Films with (10-10) faces: density of states near the Fermi level and work function

This memo reports density of states near the Fermi level and work function for 10 films with (10-10) faces. All values come from r2SCAN calculations in VASP. The crystal structures come from an earlier relaxation with PBE.

| crystal | crystal structure | film | DOS within 0.2 eV of the Fermi level (states/eV per atom) | work function (eV) |
|---|---|---|---|---|
| Pt3PbSb2(10-10) | – | 11 Å, Pb at the surface | 0.451 | 3.94 |
| TiWC2(10-10) | R-3m | 3.5 Å | 0.513 | 3.92 |
| V2AlC(10-10) | P6_3/mmc | 7.6 Å | 0.840 | 4.06 |
| Ti2CrN3(10-10) | P-3m1 | 7.8 Å | 0.463 | 3.78 |
| Ni2Pd(10-10) | CdI2 type | 9.1 Å | 0.973 | 4.68 |
| Ti3CN2(10-10) | P-3m1 | 5.2 Å | 0.442 | 3.88 |
| InCd3(10-10) | R-3m | 4.8 Å | 0.376 | 3.89 |
| HfN(10-10) | NiAs type | 10.9 Å | 0.365 | 3.96 |
| MoGe(10-10) | P6/mmm | 15.6 Å | 0.580 | 4.23 |
| AgPd5(10-10) | – | 14 Å, Ag at the surface | 1.760 | 4.71 |

A larger work function usually goes with a higher density of states near the Fermi level in this set. The trend fails for HfN(10-10) against Ti2CrN3(10-10): HfN(10-10) leads in work function (3.96 eV against 3.78 eV), but its density of states near the Fermi level is lower (0.365 states/eV per atom against 0.463 states/eV per atom). The work function hardly separates Ni2Pd(10-10) (4.68 eV) from AgPd5(10-10) (4.71 eV), while the density of states near the Fermi level does: 0.973 states/eV per atom against 1.760 states/eV per atom. The density of states near the Fermi level ranges from 0.365 states/eV per atom for HfN(10-10) up to 1.760 states/eV per atom for AgPd5(10-10).